## A table of effective hole mass, band gap and effective electron mass for crystals of four elements

Calculated effective hole mass, band gap and effective electron mass are given for 7 crystals of four elements, using LDA as implemented in CP2K 2026.2. All structures had previously been relaxed at the PBEsol level. The formula alone determines the mean atomic mass listed in the table.

```
crystal            hole mass (mₑ)  band gap (eV)  mean atomic mass (u)  electron mass (mₑ)
Al2Ga2SiO8 (C2/m)             3.3           3.24                 26.88                 0.4
ScAl2InO6 (P-3m1)             1.5           2.85                 30.97                 0.5
Ga2InBiO6 (R3)                1.7           1.49                 55.92                 0.4
Mg2Zn3SeS4 (R3m)              0.4           1.51                 45.20                 0.2
Sc2Al2GaSb5 (Cm)              0.4           0.70                 82.24                 0.7
Zn3Cd2Te4Se (R3m)             0.2           0.47                101.03                 0.1
YAl2InN4 (Pmm2)               0.4           1.01                 39.21                 0.3
```

The largest effective hole mass in the table belongs to Al2Ga2SiO8 (3.3 mₑ), the smallest to Zn3Cd2Te4Se (0.2 mₑ). In general, band gap and effective hole mass rise together in this set.

An exception is ScAl2InO6, whose band gap of 2.85 eV exceeds that of Ga2InBiO6 (1.49 eV), yet whose effective hole mass (1.5 mₑ) is smaller than that of Ga2InBiO6 (1.7 mₑ). Crystals that contain oxygen (3 in total) have a mean effective hole mass of 2.2 mₑ, against 0.4 mₑ for the others. Despite similar band gaps, 1.49 eV for Ga2InBiO6 and 1.51 eV for Mg2Zn3SeS4, their effective hole masses differ clearly: 1.7 mₑ against 0.4 mₑ.

These results do not establish that every crystal listed can be made, and some are known only from calculations.